Here we compare 14 crystals with the Heusler structure. We calculate their elastic constant C44, longitudinal speed of sound and Poisson's ratio with PBEsol, using VASP 6.6.1. Unlike the other columns, the mean atomic mass is not a calculated result but follows from the formula.

| crystal | mean atomic mass (u) | C44 (GPa) | longitudinal speed of sound (km/s) | Poisson's ratio |
|---|---|---|---|---|
| Cs2IBr | 118.2 | 5 | 2.236 | 0.2874 |
| Sr2AuP | 100.8 | 24 | 3.740 | 0.2504 |
| YCu2Pb | 105.8 | 39 | 3.612 | 0.3418 |
| LuPd2Pb | 148.8 | 47 | 3.422 | 0.3886 |
| Ti2CrPt | 85.7 | 60 | 5.525 | 0.3327 |
| ScTaFe2 | 84.4 | 69 | 5.607 | 0.3030 |
| LiIn2Rh | 84.9 | 73 | 4.361 | 0.3224 |
| NbAlCu2 | 61.7 | 75 | 5.468 | 0.3825 |
| Al2CoAg | 55.2 | 82 | 5.574 | 0.3568 |
| LiAl2Pd | 41.8 | 103 | 6.250 | 0.2714 |
| LiGa2Co | 51.3 | 104 | 5.302 | 0.2841 |
| Ga2IrRu | 108.2 | 104 | 5.356 | 0.3079 |
| Mn2ReSi | 81.0 | 129 | 6.323 | 0.3337 |
| NbGaFe2 | 68.6 | 132 | 6.619 | 0.2788 |

Crystals with a higher longitudinal speed of sound mostly have a higher elastic constant C44 as well. The tendency fails for ScTaFe2 against LiGa2Co: the longitudinal speed of sound of ScTaFe2 is higher (5.607 km/s versus 5.302 km/s), and still its elastic constant C44 is lower (69 GPa versus 104 GPa). NbGaFe2 has the highest elastic constant C44 in the table, 132 GPa, and Cs2IBr has the lowest elastic constant C44, 5 GPa. The mean elastic constant C44 comes to 113 GPa for the 3 crystals that contain gallium, against 64 GPa for the rest.